What follows is a table of 7 films that contain tantalum with their work function, surface energy and mean nearest-neighbour distance, each value calculated with PBE in VASP.

```
crystal,crystal structure,film,work function (eV),surface energy (J/m²),mean nearest-neighbour distance (Å)
Ta2N(10-10),CdI2 type,8.1 Å,4.010,2.982,2.120
TaNbN2(100),Imm2,5.9 Å,4.188,2.895,2.115
Sc2TaNbN4(11-20),P-6m2,4.6 Å,3.361,2.717,2.026
TaNb3V2N6(10-10),P-62m,8.7 Å,4.088,2.710,2.075
TaSi2(0001),P6_222,8.8 Å,4.201,2.344,2.598
TaB(001),rock salt,9.2 Å,4.792,2.104,2.250
TaWO4(010),Cmmm,10.7 Å,4.603,1.375,1.985
```

The surface energy tends to move opposite to the work function, in the sense that crystals whose work function is larger mostly have a lower surface energy. Ta2N(10-10) and Sc2TaNbN4(11-20) go against the trend. With a work function of 4.010 eV, Ta2N(10-10) lies above Sc2TaNbN4(11-20) at 3.361 eV, while its surface energy is higher, at 2.982 J/m² against 2.717 J/m². Among the crystals that contain nitrogen, of which there are 4, the mean surface energy comes to 2.826 J/m². The other crystals have a mean of 1.941 J/m². Ta2N(10-10) comes out with the highest surface energy in the table (2.982 J/m²), and TaWO4(010) with the lowest surface energy (1.375 J/m²).